# Calculated ionisation energy, band gap and electron affinity for films that contain indium

Here are 8 films that contain indium. For each one the table gives the ionisation energy, band gap and electron affinity. These are calculated values, from TPSS runs in VASP. The structures were relaxed beforehand with r2SCAN.

| crystal | crystal structure | film | ionisation energy (eV) | band gap (eV) | electron affinity (eV) |
|---|---|---|---|---|---|
| In3SbAsP(010) | Imm2 | 4.4 Å | 4.759 | 1.1 | 3.665 |
| Sc5InN6(100) | C2/m | 14.3 Å | 3.324 | 0.3 | 3.047 |
| In2O3(0001) | R-3c | 7.3 Å | 6.439 | 1.7 | 4.740 |
| InN(110) | zinc blende | 5.4 Å | 5.051 | 0.7 | 4.391 |
| Al2InSb3(010) | Imm2 | 13.3 Å | 4.737 | 0.7 | 4.079 |
| In2AsP(001) | P2_13 | 11.1 Å | 4.912 | 0.6 | 4.291 |
| InSb(110) | zinc blende | 7.0 Å | 4.595 | 0.3 | 4.325 |
| LiInO2(110) | I4_1/amd | 6.1 Å | 5.442 | 1.8 | 3.601 |

The highest ionisation energy belongs to In2O3(0001), with 6.439 eV. The lowest ionisation energy belongs to Sc5InN6(100), with 3.324 eV. On the whole, a crystal with a higher ionisation energy also has a larger band gap. This is a tendency, not a law. InN(110) and In3SbAsP(010) break the pattern. With 5.051 eV against 4.759 eV, InN(110) has the higher ionisation energy. Its band gap of 0.7 eV is smaller than the 1.1 eV of In3SbAsP(010).